Calculated density of states near the Fermi level and net spin moment per atom for a set of films with (001) faces

The table below collects the density of states near the Fermi level and net spin moment per atom of 8 films with (001) faces, all of which were calculated at the r2SCAN level with the unnamed code. Structural relaxation preceded the calculations and was performed with PBEsol.

| crystal | crystal structure | film | DOS within 0.2 eV of the Fermi level (states/eV per atom) | net moment per atom (μB) |
|---|---|---|---|---|
| Sr2VO4(001) | – | 13 Å, Sr at the surface | 0.328 | 0.1 |
| Fe2MoB4(001) | – | 12 Å, Fe at the surface | 0.355 | 0.4 |
| MnReGe2(001) | P2_1 | 14.4 Å | 0.525 | 0.6 |
| MnSi(001) | P2_13 | 6.7 Å | 0.540 | 1.1 |
| FeMoSi2(001) | P2_1 | 9.4 Å | 0.565 | 0.6 |
| AlCo2Cu(001) | C2/c | 4.1 Å | 0.583 | 0.9 |
| CoRu(001) | – | 12 Å, Ru at the surface | 1.258 | 0.8 |
| CoRh2Ru(001) | – | 8 Å, Ru at the surface | 1.324 | 0.8 |

The largest net spin moment per atom in the set belongs to MnSi(001) (1.1 μB), and the smallest to Sr2VO4(001) (0.1 μB). Taken together, the entries show the net spin moment per atom growing with the density of states near the Fermi level in most cases, so that a higher density of states near the Fermi level mostly goes with a larger net spin moment per atom. One pair that goes against it is CoRu(001) and MnSi(001). Although CoRu(001) has the higher density of states near the Fermi level, 1.258 states/eV per atom compared with 0.540 states/eV per atom, its net spin moment per atom of 0.8 μB is smaller than the 1.1 μB of MnSi(001). For the 3 crystals that contain cobalt, the mean net spin moment per atom comes to 0.8 μB, and for the remaining crystals to 0.6 μB.